# Electron affinity and band gap of films that contain silicon

Tabulated are calculated electron affinity and band gap (PBEsol, VASP) for 12 films that contain silicon.

| crystal | crystal structure | film | electron affinity (eV) | band gap (eV) |
|---|---|---|---|---|
| Si2Ge3Sn(11-20) | P3m1 | 4.0 Å, H-capped | 3.0 | 1.96 |
| BaTlSiH(11-20) | P3m1 | 11.3 Å | 3.4 | 0.32 |
| Si3Sn(11-20) | R3m | 8.1 Å, H-capped | 3.6 | 1.07 |
| Si5Ge(100) | Imm2 | 7.8 Å, H-capped | 3.6 | 1.08 |
| Si3Ge(11-20) | R3m | 9.7 Å, H-capped | 3.7 | 0.92 |
| TaSiC2(11-20) | P3m1 | 8.0 Å | 4.2 | 0.00 |
| SiO2(001) | P4_12_12 | 10.6 Å | 4.4 | 3.69 |
| Si2Ge3C(100) | Imm2 | 3.6 Å | 4.4 | 0.17 |
| HfSiO4(110) | F-43m | 5.8 Å | 4.4 | 0.93 |
| Si4Br(0001) | – | 13 Å, H-capped, Br at the surface | 4.6 | 0.47 |
| CdSiP2(11-20) | – | 8 Å, P at the surface | 4.7 | 0.50 |
| Si6SO11(10-11) | – | 14 Å, S at the surface | 5.2 | 1.25 |

Band gap and electron affinity show no clear relation in this table. A mean band gap of 1.96 eV holds for the 3 crystals that contain oxygen, compared with 0.72 eV for the others. The band gap ranges from 0.00 eV for TaSiC2(11-20) to 3.69 eV for SiO2(001).